# Results for crystals that contain scandium: band gaps

The table lists band gaps for 9 crystals that contain scandium, calculated with LDA in GPAW with local orbitals. Relaxation was done separately, with PBEsol, ahead of these calculations. Only the mean atomic mass is not computed here. It is derived from the formula.

| crystal | band gap (eV) | mean atomic mass (u) |
|---|---|---|
| ScAl2InO6 (R3) | 3.6 | 30.97 |
| ScAlIn2O6 (R3) | 2.5 | 39.76 |
| ScIn3O6 (R3) | 2.1 | 48.54 |
| Sc2Si2O7 (C2/m) | 4.2 | 23.46 |
| ScAuSi (half-Heusler) | 0.4 | 90.00 |
| Sc2InN3 (P-3m1) | 0.9 | 41.13 |
| ScAuGe (half-Heusler) | 0.3 | 104.85 |
| ScAl3O6 (R3) | 5.0 | 22.19 |
| YSc2N3 (P-3m1) | 0.0 | 36.81 |

The band gap tends to fall as the mean atomic mass rises, with some exceptions. The comparison between ScIn3O6 and YSc2N3 breaks the pattern. The mean atomic mass is 48.54 u for ScIn3O6 and 36.81 u for YSc2N3, but the band gap of ScIn3O6, 2.1 eV, is larger than the 0.0 eV found for YSc2N3. Of all entries, ScAl3O6 has the largest band gap at 5.0 eV, while YSc2N3 has the smallest at 0.0 eV. Averaged over the 5 crystals that contain oxygen, the band gap is 3.5 eV, against 0.4 eV for the remaining ones.

Calculated with LDA, band gaps usually come out smaller than measured.